The following table gives the minimum direct gaps of 12 crystals that contain copper, as calculated in VASP with G0W0@PBEsol. The crystal structures had been relaxed with PBEsol before these calculations were run. The mean atomic mass column follows from the chemical formula and does not depend on the calculations.

```
crystal            mean atomic mass (u)  minimum direct gap (eV)
ScAlCu2O4 (P-3m1)                  32.9                    3.535
GaCuO2 (P6_3/mmc)                  41.3                    2.966
CuH (wurtzite)                     32.3                    1.754
TaCu3S4 (P-43m)                    62.5                    3.017
CuBS2 (I-42d)                      34.6                    2.410
Cu7AgO4 (C2/m)                     51.4                    1.069
GaInCu2O4 (P2/m)                   47.0                    1.757
AlCuW2O8 (P2)                      48.9                    1.255
NaCuS (P4/nmm)                     39.5                    0.926
CuI (zinc blende)                  95.2                    2.139
GaInCu2O4 (P-3m1)                  47.0                    2.269
VCu3S4 (P-43m)                     46.2                    2.599
```

The minimum direct gap ranges from 0.926 eV for NaCuS to 3.535 eV for ScAlCu2O4. No consistent pattern links the minimum direct gap to the mean atomic mass here.

Whether all of these crystals can be made is not something these calculations can tell. Some of them are known only on paper.